### Table of Poisson's ratio, longitudinal speed of sound and minimum optical phonon frequency for crystals that contain hafnium

Using SevenNet 0.13.0 and SevenNet-0+D3(BJ), the Poisson's ratio, longitudinal speed of sound and minimum optical phonon frequency were calculated for 9 crystals that contain hafnium, as listed in the table below.

```
crystal    structure  Poisson's ratio  longitudinal speed of sound (km/s)  min. optical phonon at Γ (cm⁻¹)
MgHf2O5         Cmcm             0.32                               5.567                             64.1
HfGeO4          Cmmm             0.29                               6.737                            129.3
HfTi2VO8          Cm             0.37                               6.751                             57.1
ZrHfGe2O8      I-4m2             0.32                               6.966                             93.8
Zr2HfSiO8       Immm             0.32                               7.143                             64.6
HfSiGe2O8       C2/m             0.27                               7.505                             96.6
HfTi2SiO8       Immm             0.30                               7.807                             98.0
HfTi2SiO8       C2/m             0.29                               7.880                           −118.3
HfSi5N8        F-43m             0.35                               9.061                            179.5
```

Looking at the minimum optical phonon frequency, HfTi2SiO8 (C2/m) is at the low end of the table with −118.3 cm⁻¹ and HfSi5N8 at the high end with 179.5 cm⁻¹. The longitudinal speed of sound and the minimum optical phonon frequency vary largely independently of each other across the table. Take HfTi2SiO8 (Immm) and HfTi2SiO8 (C2/m): their longitudinal speed of sound hardly differs (7.807 km/s versus 7.880 km/s), yet their minimum optical phonon frequency is 98.0 cm⁻¹ and −118.3 cm⁻¹. A quick guide to reading the table: any frequency listed with a minus sign is really imaginary, and an imaginary frequency tells us the structure isn't stable in this form.